Calculated mean nearest-neighbour distance, heat capacity at 300 K and Young's modulus for crystals of space group Pm-3n

So what's in the table: 13 crystals of space group Pm-3n, with mean nearest-neighbour distance, heat capacity at 300 K and Young's modulus for each, worked out using PBEsol in Quantum ESPRESSO.

| crystal | mean nearest-neighbour distance (Å) | isobaric heat capacity at 300 K (J/(K·mol of atoms)) | Young's modulus (GPa) |
|---|---|---|---|
| Mo3Si | 2.4995 | 23 | 359.03 |
| Mo3Ge | 2.5246 | 24 | 334.68 |
| GaMo3 | 2.5267 | 24 | 328.13 |
| Al3Pt | 2.5414 | 24 | 129.15 |
| Nb3Os | 2.6286 | 24 | 254.72 |
| Nb3Ir | 2.6292 | 24 | 282.07 |
| Ta3Au | 2.6634 | 25 | 203.79 |
| Nb3Sb | 2.6955 | 24 | 230.96 |
| Ta3Sb | 2.6970 | 25 | 239.76 |
| Hf3Ge | 2.7656 | 25 | 131.18 |
| Zr3Au | 2.8041 | 25 | 155.33 |
| Zr3Hg | 2.8402 | 25 | 166.38 |
| Zr3Sn | 2.8642 | 25 | 116.22 |

In most cases, a crystal with a higher heat capacity at 300 K also has a larger mean nearest-neighbour distance. It doesn't hold for Ta3Au compared with Nb3Sb. Its heat capacity at 300 K is higher (25 J/(K·mol of atoms) against 24 J/(K·mol of atoms)), yet its mean nearest-neighbour distance, at 2.6634 Å, is smaller than that of Nb3Sb, at 2.6955 Å. Zr3Sn has the largest mean nearest-neighbour distance here, 2.8642 Å. At the other end is Mo3Si, with 2.4995 Å.